Calculated values of bulk modulus and elastic constant C33 across crystals that contain sulfur

This table summarises the bulk modulus and elastic constant C33 of 17 crystals that contain sulfur. Each value comes from a PBEsol calculation run in Quantum ESPRESSO 7.5. Whether each of these crystals can be made is not something this type of calculation can establish, and some exist only on paper.

```
crystal     structure  bulk modulus (GPa)  C33 (GPa)
RbAgS          P4/nmm               30.53         41
MgCdS2          I-42d               59.34         73
Cd6Te3Se2S       P3m1               46.46         76
ZnCd3S4         P-4m2               65.07         83
Mg2HgS3          P3m1               58.28         89
GeS2           P3_121               28.24         98
BaCuSF         P4/nmm               70.10        100
MgZnSeS          P3m1               59.88        110
Hg2SeS         P4/mmm               77.02        115
ZnCdHgS3         P3m1               64.64        115
GaCuS2          I-42d               89.27        121
CuSbS2           P3m1               82.34        134
MgBeCdS3         P3m1               65.22        143
Sc2SeSO        P6_3mc               95.40        167
AlAgS2           P3m1               88.03        197
NiS         rock salt              156.24        204
BeS          wurtzite               97.41        221
```

NiS tops the table for bulk modulus with 156.24 GPa, while GeS2 comes last with 28.24 GPa. Crystals with a higher bulk modulus generally have a higher elastic constant C33 as well, although the trend is not without exceptions. For MgCdS2 and GeS2 the pattern is reversed: MgCdS2 has the higher bulk modulus (59.34 GPa vs 28.24 GPa) but the lower elastic constant C33 (73 GPa vs 98 GPa). Although the bulk modulus of GaCuS2 (89.27 GPa) is close to that of AlAgS2 (88.03 GPa), their elastic constant C33 differs markedly: 121 GPa against 197 GPa.